Mean nearest-neighbour distance, band gap, electron affinity and ionisation energy of single layers

For 8 single layers, we calculated mean nearest-neighbour distance, band gap, electron affinity and ionisation energy with PBEsol in GPAW. The results are in the table.

```
crystal	mean nearest-neighbour distance (Å)	band gap (eV)	electron affinity (eV)	ionisation energy (eV)
AsCl3	2.49	2.962	4.26	7.2
AgBiCl4	2.69	1.625	4.60	6.2
SnI2	3.16	1.941	3.86	5.8
GaN	1.87	2.022	3.40	5.4
As2Te2Se	2.62	0.881	4.08	5.0
Si5C3	1.86	1.292	3.62	4.9
GeSn3C4	1.96	1.360	3.33	4.7
Sn4TeSeS2	2.66	0.805	3.36	4.2
```

Of all crystals here, AsCl3 has the largest band gap (2.962 eV) and Sn4TeSeS2 the smallest band gap (0.805 eV). The ionisation energy and the band gap mostly go together: a higher ionisation energy usually means a larger band gap. Not all crystals follow this. AgBiCl4 has a higher ionisation energy than GaN, 6.2 eV against 5.4 eV. Its band gap, 1.625 eV, is still smaller than the 2.022 eV of GaN.